Set: 11 point defects in crystals that contain oxygen. Quantities: maximum atomic spin moment and distance to the site's neighbours. Source: PBEsol calculations in VASP.

```
crystal,crystal structure,defect,max. spin moment of an atom (μB),mean distance to neighbours (Å)
Ba2CoWO6,Fm-3m,16.7% N,1.919,1.852
Al3GaO6,R3,"Zn-doped, cell of 40 atoms",0.112,2.062
BaEuTi2O6,P4/mmm,8.33% N,6.310,1.891
HfGeO4,I4_1/a,"Al-doped, cell of 24 atoms",0.100,1.802
MgZnO2,I-42d,"25% Li, +0.75% biaxial strain in the (001) plane",0.127,1.991
ZrO2,P4_2/nmc,"H-doped, cell of 24 atoms",0.202,2.027
SiO2,P2_12_12_1,"Ga-doped, cell of 24 atoms",0.119,1.821
AlGaO3,–,"Zn-doped, sheet, cell of 35 atoms",0.113,1.933
LaYO3,P3m1,"Zr-doped, cell of 30 atoms",0.164,2.053
YTaO4,P2_1,6.25% F,0.212,2.153
Li2CuO2,Immm,"Fe-doped, cell of 25 atoms",2.440,1.857
```

The maximum atomic spin moment and the distance to the site's neighbours show no clear relation in this table.